Calculated Young's modulus and basal-plane thermal expansion coefficient at 300 K of crystals that contain titanium

For 6 crystals that contain titanium, Young's modulus and basal-plane thermal expansion coefficient at 300 K were calculated with PBEsol using VASP. The results are given below. The mean atomic mass follows directly from the composition and is not a calculation result.

| crystal | structure | Young's modulus (GPa) | basal-plane thermal expansion coefficient at 300 K (×10⁻⁶/K) | mean atomic mass (u) |
|---|---|---|---|---|
| TiB2 | P6/mmm | 604.3 | 3 | 23 |
| TiWN2 | P-6m2 | 591.0 | 5 | 65 |
| TiMoN2 | P-6m2 | 557.3 | 5 | 43 |
| Hf2TiC2N | P-3m1 | 483.4 | 6 | 74 |
| TiNbN2 | P-6m2 | 468.1 | 6 | 42 |
| TiAlRhRu | P4mm | 280.9 | 7 | 70 |

Young's modulus and basal-plane thermal expansion coefficient at 300 K tend to move in opposite directions here. Crystals with a higher Young's modulus mostly show a smaller basal-plane thermal expansion coefficient at 300 K. Of all entries, TiB2 shows the highest Young's modulus (604.3 GPa) and TiAlRhRu the lowest (280.9 GPa).